For 12 crystals of the Cu3Au type, the density and elastic constant C11 were computed with SevenNet-l3i5. The program used was SevenNet 0.13.0. The table summarises the results.

\begin{tabular}{lrr}
\hline
crystal & density (g/cm³) & C11 (GPa) \\
\hline
Ni3Si & 7.93 & 279.87 \\
CuAu3 & 16.31 & 159.64 \\
ScAl3 & 3.00 & 142.25 \\
ScGa3 & 6.02 & 95.10 \\
ScIn3 & 6.93 & 76.96 \\
Ni3Sn & 9.47 & 218.02 \\
TiZn3 & 6.70 & 132.35 \\
MnZn3 & 7.45 & 115.07 \\
VPd3 & 10.31 & 234.00 \\
Ir3Si & 17.91 & 437.58 \\
Pt3Sn & 17.40 & 248.21 \\
Zn3Mo & 8.23 & 148.02 \\
\hline
\end{tabular}

The density ranges from 3.00 g/cm³ for ScAl3 to 17.91 g/cm³ for Ir3Si. There is a general tendency for the density to be higher where the elastic constant C11 is higher.

The trend does not hold for Ni3Si and CuAu3. Although the elastic constant C11 of Ni3Si is higher (279.87 GPa compared with 159.64 GPa), its density of 7.93 g/cm³ is lower than the 16.31 g/cm³ of CuAu3. In the series ScAl3 3.00 g/cm³, ScGa3 6.02 g/cm³, ScIn3 6.93 g/cm³, a single element is replaced by the next one down its group, and each replacement raises the density. Averaged over the 3 crystals that contain scandium, the density comes to 5.32 g/cm³, compared with 11.30 g/cm³ for the others.